## Tabulated mean nearest-neighbour distance and density of crystals that contain arsenic

For 10 crystals that contain arsenic, the mean nearest-neighbour distance and density were calculated with PBE in SIESTA. The values are collected in the following table. The mean atomic mass requires no calculation, since it is determined by the formula alone.

| crystal | mean nearest-neighbour distance (Å) | mean atomic mass (u) | density (g/cm³) |
|---|---|---|---|
| Au2As2TeSe2S3 (Cm) | 2.4417 | 93 | 5.524 |
| Al2Ga3SbAs4 (R3m) | 2.5181 | 68 | 4.494 |
| AgAs2 (Pa-3) | 2.5393 | 86 | 6.503 |
| GaIn2Sb2As (Imm2) | 2.6726 | 103 | 5.279 |
| Mg4CuAs3 (P-6m2) | 2.6893 | 48 | 3.652 |
| GaIn2Sb2As (P3m1) | 2.6931 | 103 | 5.260 |
| RbCd4As3 (R-3m) | 2.8291 | 95 | 5.596 |
| Ca2AsCl (P3m1) | 2.8346 | 48 | 2.632 |
| Ca2Hg2SbAs (P4mm) | 2.8604 | 113 | 6.083 |
| Ca2AsBr (P3m1) | 2.9059 | 59 | 3.066 |

The density ranges from 2.632 g/cm³ for Ca2AsCl to 6.503 g/cm³ for AgAs2. The mean atomic mass and the density tend to rise together: where the mean atomic mass is higher, the density is mostly higher too. The trend does not hold for GaIn2Sb2As (Imm2) and AgAs2. Although the mean atomic mass of GaIn2Sb2As (Imm2) is higher, at 103 u compared with 86 u, its density is lower: 5.279 g/cm³ against 6.503 g/cm³. GaIn2Sb2As (Imm2) has heavier atoms than AgAs2, yet it is less dense. Its volume per atom is 32.387 Å³ against 21.934 Å³, and this accounts for the difference. Likewise, GaIn2Sb2As (P3m1) has a higher mean atomic mass than Au2As2TeSe2S3 (103 u versus 93 u), while its density is lower, at 5.260 g/cm³ against 5.524 g/cm³. The lower density of GaIn2Sb2As (P3m1) despite its heavier atoms follows from its volume per atom, 32.506 Å³ compared with 27.822 Å³ for Au2As2TeSe2S3.